# Values of minimum direct gaps in crystals that contain magnesium

For 8 crystals that contain magnesium I have put together the minimum direct gaps below. None of these numbers are measured. They come from LDA calculations run in CP2K. The crystal structures themselves had been relaxed beforehand with a different method, PBEsol. I should add that the mean atomic mass was not calculated in the runs. You get it from the formula alone.

```
crystal    structure  minimum direct gap (eV)  mean atomic mass (u)
MgTiIn2N4      P-6m2                      0.5                 44.73
MgSnO2          P3m1                      1.1                 43.75
MgZn2CdO4       Amm2                      0.6                 41.43
MgZn3O4         P3m1                      1.0                 35.56
MgZn3O4         Amm2                      1.2                 35.56
MgSc2S4       spinel                      1.3                 34.64
MgZn2O3           Cm                      1.3                 33.84
Mg2ZnO3       I4/mmm                      3.3                 27.00
```

The minimum direct gap ranges from 0.5 eV for MgTiIn2N4 up to 3.3 eV for Mg2ZnO3. As a rough guide, the crystals whose mean atomic mass is higher are mostly the ones whose minimum direct gap is smaller. An example that does not fit is MgSnO2, whose mean atomic mass of 43.75 u is higher than the 41.43 u of MgZn2CdO4, while its minimum direct gap, at 1.1 eV, is larger than the 0.6 eV of MgZn2CdO4.